This table lists the heat capacity at 300 K, linear thermal expansion coefficient at 300 K, formation energy and entropy at 298 K of 7 crystals that contain antimony. The values were calculated with PET-OMAD-S in UPET. We should keep one limit in mind. These calculations cannot tell whether each crystal can actually be made. Some are only known on paper.

| crystal | isobaric heat capacity at 300 K (J/(K·mol of atoms)) | linear thermal expansion at 300 K (×10⁻⁶/K) | formation energy (eV/atom) | entropy at 298 K (J/(K·mol of atoms)) |
|---|---|---|---|---|
| AlBSbP (P3m1) | 19.92 | 5.13 | -0.0675 | 22 |
| AlBSb2 (R3m) | 21.43 | 3.68 | 0.3062 | 28 |
| In2SbP (P3m1) | 23.64 | 5.70 | -0.0826 | 39 |
| Nb3Sb (Pm-3n) | 23.99 | 8.02 | -0.3282 | 33 |
| Ga2InSb3 (Imm2) | 24.06 | 6.19 | -0.1013 | 41 |
| SrCaMg4Sb4 (C2/m) | 24.15 | 14.92 | -0.7499 | 37 |
| Mg4Ag4Bi3Sb (P-43m) | 25.00 | 19.21 | -0.1736 | 43 |

Crystals with a higher formation energy tend to have a smaller linear thermal expansion coefficient at 300 K. This is a general trend and not a strict rule. The trend does not hold for Mg4Ag4Bi3Sb and Nb3Sb. Mg4Ag4Bi3Sb has a formation energy of -0.1736 eV/atom, while Nb3Sb has -0.3282 eV/atom. However, Mg4Ag4Bi3Sb has a linear thermal expansion coefficient at 300 K of 19.21 ×10⁻⁶/K, which is larger than the 8.02 ×10⁻⁶/K of Nb3Sb.